For 15 crystals that contain cadmium, we calculated mean nearest-neighbour distance, density and minimum direct gap with PBEsol in GPAW. The results are in the table.

```
crystal	mean nearest-neighbour distance (Å)	density (g/cm³)	minimum direct gap (eV)
Mg3Cd3P4 (P-42m)	2.60	4.02	0.409
Be2CdTe3 (C222)	2.53	6.11	1.591
ZrCdN2 (R-3m)	2.27	7.65	2.209
Na2CdSnSe3S (Cm)	2.55	3.90	0.966
CdS2 (Pa-3)	2.28	4.74	1.337
CaCdO2 (P-4m2)	2.20	4.65	1.619
Cd5SeS4 (Imm2)	2.53	5.06	0.790
Zn2CdO3 (Cmc2_1)	2.00	6.18	0.205
CdCl2 (Pbcn)	2.59	4.25	2.485
Li2CdSiSe4 (I-4)	2.40	4.07	2.450
MgBeCd2Se4 (Pmm2)	2.42	4.88	1.398
ZnBeCd4Te4Se2 (P3m1)	2.59	5.70	0.294
Cd2PbSeS2 (P3m1)	2.60	5.61	1.293
CdZnS2 (Cm)	2.37	4.62	1.378
CdPbTeS (P3m1)	2.74	6.08	1.032
```

Knowing the mean nearest-neighbour distance of a crystal here does not tell much about its minimum direct gap. Across the table, the minimum direct gap ranges from 0.205 eV for Zn2CdO3 to 2.485 eV for CdCl2.